**Effective hole mass and static permittivity of crystals of four elements**

Below are effective hole mass and static permittivity for 10 crystals of four elements. All values come from r2SCAN calculations run in the unnamed code.

| crystal | hole mass (mₑ) | static relative permittivity |
|---|---|---|
| YScGaN3 (P3m1) | 0.7 | 50.11 |
| CaGaAsO (P6_3mc) | 0.2 | 13.08 |
| Ba2CdSe2F2 (P-4m2) | 0.9 | 11.39 |
| Cd2SiGeN4 (I-4) | 1.1 | 11.21 |
| Mg2ZnHgTe4 (I-42m) | 0.3 | 11.02 |
| Al2InAsP2 (Imm2) | 0.3 | 10.85 |
| ScGaCu2S4 (I-42m) | 1.3 | 10.29 |
| Al5GaAs3P3 (P3m1) | 0.3 | 10.24 |
| NaZn2AlTe4 (I-42m) | 0.4 | 9.47 |
| Zn3CdSe2S2 (R3m) | 0.3 | 9.29 |

The table shows no clear relation between static permittivity and effective hole mass. Similar static permittivity does not mean similar effective hole mass: Cd2SiGeN4 and Mg2ZnHgTe4 have static permittivities of 11.21 and 11.02, yet effective hole masses of 1.1 mₑ and 0.3 mₑ. Some of these crystals exist only on paper. Calculations like these cannot tell whether each of them can be made.